**Iodine-doped crystals that contain sulfur, calculated distance to the site's neighbours and substitution energy**

The table lists the distance to the site's neighbours and substitution energy of 14 iodine-doped crystals that contain sulfur, calculated with PET-OMat-S in UPET 0.3.1.

\begin{tabular}{lrrrr}
\hline
crystal & crystal structure & defect & mean distance to neighbours (Å) & substitution energy (eV) \\
\hline
Co9S8 & Fm-3m & I-doped, cell of 34 atoms & 2.381 & 2.119 \\
ZnS & R3m & I-doped, cell of 30 atoms & 2.777 & 1.741 \\
Al2S3 & Cc & I-doped, cell of 30 atoms & 2.625 & 1.309 \\
Mn2SeS & R-3m & I-doped, cell of 28 atoms & 2.900 & 1.038 \\
Zn4TeS3 & P-43m & I-doped, cell of 32 atoms & 2.763 & 0.630 \\
InS & – & I-doped, sheet, cell of 36 atoms & 3.004 & 0.576 \\
PtGeSe2S2 & – & I-doped, sheet, cell of 36 atoms & 2.859 & 0.489 \\
TaS2 & – & I-doped, sheet, cell of 36 atoms & 2.904 & 0.468 \\
Cd5Te2SeS2 & R3m & I-doped, cell of 30 atoms & 3.127 & 0.334 \\
Ga2TeSO & Imm2 & I-doped, cell of 30 atoms & 2.703 & 0.233 \\
Cd6Te2SeS3 & P3m1 & I-doped, cell of 36 atoms & 3.073 & 0.003 \\
Hf2Te3S3 & – & I-doped, sheet, cell of 32 atoms & 3.062 & -0.016 \\
CdHgS2 & R3m & I-doped, cell of 28 atoms & 3.055 & -0.031 \\
Y4Te4SeS & Imm2 & I-doped, cell of 30 atoms & 3.320 & -0.060 \\
\hline
\end{tabular}

As a rule, though with exceptions, the crystals with a higher substitution energy have a smaller distance to the site's neighbours. I-doped Mn2SeS and I-doped Ga2TeSO run against this tendency: I-doped Mn2SeS has the higher substitution energy (1.038 eV against 0.233 eV), yet its distance to the site's neighbours is larger (2.900 Å against 2.703 Å). I-doped Y4Te4SeS shows the largest distance to the site's neighbours, 3.320 Å, while I-doped Co9S8 shows the smallest distance to the site's neighbours, 2.381 Å. Averaged over the 5 crystals that contain selenium, the distance to the site's neighbours is 3.056 Å, against 2.808 Å for the rest. All defects are neutral, and their energies refer to atoms exchanged with the pure elements.